Computed minimum direct gaps for crystals of space group C2/m

For 7 crystals of space group C2/m, the minimum direct gaps given here were obtained from PBEsol calculations carried out with Quantum ESPRESSO. Before these calculations, all structures were relaxed with PBE. Unlike the other columns, the mean atomic mass is derived from the formula rather than calculated.

```
crystal	minimum direct gap (eV)	mean atomic mass (u)
LiNbO3	3.742	30
Hf3SiO8	2.734	58
HfSiSn2O8	2.021	48
Na5LiF6	6.165	20
Al2O3	4.619	20
TaAlO4	4.378	45
GeSn3O8	0.549	46
```

Of all the crystals in the table, Na5LiF6 shows the largest minimum direct gap (6.165 eV) and GeSn3O8 the smallest (0.549 eV). In general, a larger minimum direct gap goes along with a lower mean atomic mass in this set. This is not without exceptions. Hf3SiO8, whose minimum direct gap of 2.734 eV is larger than that of GeSn3O8 (0.549 eV), has a mean atomic mass of 58 u, which is higher than the 46 u of GeSn3O8.